Given: the lattice parameter a, elastic constant C12 and elastic constant C13 of 7 crystals of space group P-62m that contain fluorine, as calculated with SevenNet-0 in SevenNet 0.13.0.

| crystal | a (Å) | C12 (GPa) | C13 (GPa) |
|---|---|---|---|
| ThNa2F6 | 6.07 | 41.27 | 28.0 |
| Mg2SnF6 | 5.15 | 50.73 | 35.0 |
| Zn2SnF6 | 5.22 | 62.85 | 46.9 |
| ThK2F6 | 6.68 | 32.01 | 20.5 |
| Hg2SnF6 | 5.31 | 28.82 | 37.3 |
| ThRb2F6 | 6.97 | 32.34 | 20.5 |
| ThCs2F6 | 7.30 | 34.02 | 18.1 |

The largest lattice parameter a belongs to ThCs2F6, at 7.30 Å, and the smallest lattice parameter a to Mg2SnF6, at 5.15 Å. Crystals with a higher elastic constant C13 mostly have a smaller lattice parameter a. The tendency does not hold for Zn2SnF6 against Mg2SnF6. With an elastic constant C13 of 46.9 GPa against 35.0 GPa, Zn2SnF6 still has a lattice parameter a of 5.22 Å, which is larger than the 5.15 Å of Mg2SnF6. The lattice parameter a grows at every step along ThNa2F6 6.07 Å, ThK2F6 6.68 Å, ThRb2F6 6.97 Å, ThCs2F6 7.30 Å, where one element moves down its group.